Calculated density of states near the Fermi level and maximum shift of a host atom for point defects in crystals that contain iridium

Below are density of states near the Fermi level and maximum shift of a host atom of 9 point defects in crystals that contain iridium. All values were calculated in the unnamed plane-wave code with r2SCAN.

| crystal | crystal structure | defect | DOS within 0.4 eV of the Fermi level (states/eV per atom) | max. shift of a host atom (Å) |
|---|---|---|---|---|
| La8Pt5Ir | I-4 | Pt-on-La antisite (next to 3 Pt), cell of 28 atoms | 0.722 | 0.82 |
| Cu6RhIr | P-6m2 | C interstitial, cell of 25 atoms | 0.587 | 0.14 |
| In2Ir | antifluorite | Ir-on-In antisite, cell of 24 atoms | 0.574 | 0.14 |
| HfTiIr2Si4 | Pm | Si vacancy (site 3 of 4), cell of 31 atoms | 0.476 | 0.67 |
| AlIr | P3m1 | Ir vacancy (site 1 of 4), −3% biaxial strain in the (0001) plane, cell of 31 atoms | 0.469 | 0.12 |
| IrWO5 | Amm2 | W vacancy, cell of 27 atoms | 0.450 | 0.55 |
| LaIr3Ge2 | P6/mmm | Ir vacancy, cell of 35 atoms | 0.374 | 0.14 |
| Al4CuIr | I422 | Ir vacancy, cell of 23 atoms | 0.353 | 0.15 |
| LaIrSi3 | I4mm | Si vacancy (5-fold site), cell of 44 atoms | 0.306 | 0.21 |

The maximum shift of a host atom is largest for the Pt-on-La antisite in La8Pt5Ir (0.82 Å) and smallest for the Ir vacancy in AlIr (0.12 Å). No clear link between density of states near the Fermi level and maximum shift of a host atom appears in these data. The Si vacancy in HfTiIr2Si4 and the Ir vacancy in AlIr have nearly the same density of states near the Fermi level (0.476 states/eV per atom and 0.469 states/eV per atom) but a clearly different maximum shift of a host atom (0.67 Å and 0.12 Å).